Calculated Fermi velocity and density of states near the Fermi level for crystals with the Heusler structure

The 12 crystals with the Heusler structure in this table are compared by Fermi velocity and density of states near the Fermi level. The calculations used LDA and were run in GPAW. Structural relaxation preceded the calculations and was done with r2SCAN. The mean atomic masses are determined by the formulas, not by the calculations.

| crystal | mean Fermi velocity (×10⁵ m/s) | DOS within 0.2 eV of the Fermi level (states/eV per atom) | mean atomic mass (u) |
|---|---|---|---|
| Ni2CuSn | 6.3 | 0.54 | 75 |
| Co2ReGe | 1.6 | 1.97 | 94 |
| LiMg2Tl | 7.8 | 0.29 | 65 |
| AuPd2Sn | 8.8 | 0.42 | 132 |
| AgPd2Sn | 9.1 | 0.40 | 110 |
| LiPd2Sn | 8.5 | 0.41 | 85 |
| ScPt2Sn | 6.4 | 0.52 | 138 |
| LiMg2Hg | 11.5 | 0.25 | 64 |
| LaInAg2 | 6.1 | 0.42 | 117 |
| Ni2AuSi | 6.5 | 0.51 | 86 |
| ScInPt2 | 7.4 | 0.46 | 137 |
| LiGa2Ir | 8.1 | 0.39 | 85 |

With some exceptions, the crystals with higher densities of states near the Fermi level are those with lower Fermi velocities. Compare AuPd2Sn (density of states near the Fermi level 0.42 states/eV per atom, Fermi velocity 8.8 ×10⁵ m/s) with LiMg2Tl (density of states near the Fermi level 0.29 states/eV per atom, Fermi velocity 7.8 ×10⁵ m/s). The density of states near the Fermi level is higher for AuPd2Sn, but the Fermi velocity is higher, contrary to the tendency. The density of states near the Fermi level ranges from 0.25 states/eV per atom for LiMg2Hg to 1.97 states/eV per atom for Co2ReGe.